# Computed formation energy, volume per atom and density across crystals of space group P-6m2 that contain carbon

Calculated formation energy, volume per atom and density for 7 crystals of space group P-6m2 that contain carbon (PBEsol, VASP 6.6.1). Mean atomic masses were taken from the formulae and are not outputs of the runs.

| crystal | formation energy (eV/atom) | mean atomic mass (u) | volume per atom (Å³) | density (g/cm³) |
|---|---|---|---|---|
| Zr4ZnGeC2 | -0.731 | 65.9 | 16.38 | 6.676 |
| TiTaAlC | -0.711 | 67.0 | 13.83 | 8.041 |
| Sr2Sc2As2C | -0.456 | 61.0 | 24.83 | 4.080 |
| TaNb3C4 | -0.442 | 63.5 | 12.93 | 8.153 |
| NbW4MoC6 | -0.231 | 83.0 | 10.44 | 13.202 |
| NbW2C3 | -0.066 | 82.8 | 12.22 | 11.248 |
| Ag4B3C | 0.563 | 59.5 | 12.43 | 7.949 |

Of all entries, Sr2Sc2As2C shows the largest volume per atom (24.83 Å³) and NbW4MoC6 the smallest (10.44 Å³). Where the density is higher, the volume per atom tends to be smaller. Compare TiTaAlC with Ag4B3C: TiTaAlC has the higher density (8.041 g/cm³ against 7.949 g/cm³) but the larger volume per atom (13.83 Å³ against 12.43 Å³). Averaged over the 3 crystals that contain niobium, the volume per atom is 11.86 Å³. The remaining crystals average 16.87 Å³.